Calculated distance to the site's neighbours and density of states near the Fermi level are given for 11 point defects in crystals that contain aluminium, using PBEsol as implemented in VASP 6.6.1.

```
crystal,crystal structure,defect,mean distance to neighbours (Å),DOS within 0.4 eV of the Fermi level (states/eV per atom)
Al2PtRu,Heusler,12.5% Ga,2.604,0.35
Ba5Al5Pb,P-6m2,"In-doped, cell of 33 atoms",2.826,0.51
AlMo3C2N2,P-3m1,25% O,2.202,0.26
Al4Cu,I4/mmm,5% Ge,2.782,0.33
NbAlNi2,Heusler,"Mo-doped, cell of 32 atoms",2.549,0.70
AlCu2Ag,Pm,12.5% Au,2.716,0.28
Al4NiCu3,P4/mmm,25% In,2.878,0.24
Cr2AlB2,Cmmm,"Cd-doped, cell of 25 atoms",2.358,0.60
Al6CuPt,P4/mmm,"In-doped, cell of 32 atoms",2.934,0.36
BaAl4,I4/mmm,"Si-doped, cell of 25 atoms",2.616,0.32
Al5Ni3,P4/mmm,16.7% Au,2.792,0.38
```

Across the set, density of states near the Fermi level spans 0.24 states/eV per atom (Al4NiCu3 with 25% In) to 0.70 states/eV per atom (Mo-doped NbAlNi2). We see no systematic dependence of density of states near the Fermi level on distance to the site's neighbours here. A mean density of states near the Fermi level of 0.30 states/eV per atom is found for the 4 crystals that contain copper. The remaining crystals average 0.45 states/eV per atom.